## Computed mean nearest-neighbour distance, bulk modulus and transverse speed of sound in crystals that contain gallium

The following table gives the mean nearest-neighbour distance, bulk modulus and transverse speed of sound of 11 crystals that contain gallium. Every value in it was calculated with PET-OMAD-S+D3(BJ) in UPET 0.3.1.

| crystal | mean nearest-neighbour distance (Å) | bulk modulus (GPa) | transverse speed of sound (km/s) |
|---|---|---|---|
| Zn3GaBN4 (Cc) | 1.745 | 92 | 2.421 |
| GaBiSO6 (P312) | 1.787 | 166 | 3.278 |
| Zn3AlGaN4 (Cc) | 1.867 | 101 | 2.442 |
| ScGa5N6 (P3m1) | 1.948 | 178 | 3.676 |
| Sc2AlGaInN5 (Cm) | 2.089 | 204 | 4.588 |
| Al2Ga4P5N (C2) | 2.172 | 96 | 3.543 |
| YScGa2N4 (R-3m) | 2.186 | 206 | 3.511 |
| Y2ScGaN4 (P2/m) | 2.234 | 179 | 4.149 |
| Ga5SbAs4 (Cm) | 2.443 | 65 | 2.549 |
| GaInAs2 (Pmn2_1) | 2.468 | 63 | 2.271 |
| GaInSb2 (Ima2) | 2.663 | 50 | 1.987 |

The transverse speed of sound ranges from 1.987 km/s for GaInSb2 up to 4.588 km/s for Sc2AlGaInN5. As a rough rule, the higher the transverse speed of sound, the higher the bulk modulus, with some exceptions. I would point to ScGa5N6 and YScGa2N4 as a case that goes against this. Although ScGa5N6 has the higher transverse speed of sound (3.676 km/s, compared with 3.511 km/s), its bulk modulus (178 GPa) is lower than that of YScGa2N4 (206 GPa). Likewise, Al2Ga4P5N has a higher transverse speed of sound than GaBiSO6, at 3.543 km/s compared with 3.278 km/s, while its bulk modulus, 96 GPa, is lower than that of GaBiSO6, which is 166 GPa. The mean transverse speed of sound is 3.981 km/s for the 4 crystals that contain scandium and 2.642 km/s for all others.